The table below lists the work function, mean nearest-neighbour distance and surface energy of 9 films with (100) faces that contain oxygen, all calculated with PBEsol in the unnamed code.

```
crystal	crystal structure	film	work function (eV)	mean nearest-neighbour distance (Å)	surface energy (J/m²)
LaInO(100)	P4/nmm	10.1 Å	2.4	2.500	0.645
Ba2IrO4(100)	I4/mmm	10.0 Å	3.3	2.177	1.001
Ca4Bi2O(100)	I4/mmm	11.7 Å	3.3	2.669	0.923
Nd2CuO4(100)	I4/mmm	5.8 Å	3.3	2.101	1.196
SrYCoO4(100)	I4mm	9.2 Å	3.4	2.020	1.278
Ba2Cu3O5(100)	Cmmm	5.9 Å	3.7	2.013	0.701
NbVO4(100)	Imm2	7.9 Å	4.1	1.834	0.571
TaMoO4(100)	Cmmm	10.4 Å	4.2	1.960	1.066
MgZnO2(100)	Cmmm	7.8 Å	6.0	1.895	2.939
```

On the whole, work function goes down as mean nearest-neighbour distance goes up: where the mean nearest-neighbour distance is larger, the work function tends to be smaller. Ca4Bi2O(100) and LaInO(100) go against this. Ca4Bi2O(100) has the larger mean nearest-neighbour distance of the two (2.669 Å against 2.500 Å), yet its work function is larger: 3.3 eV against 2.4 eV.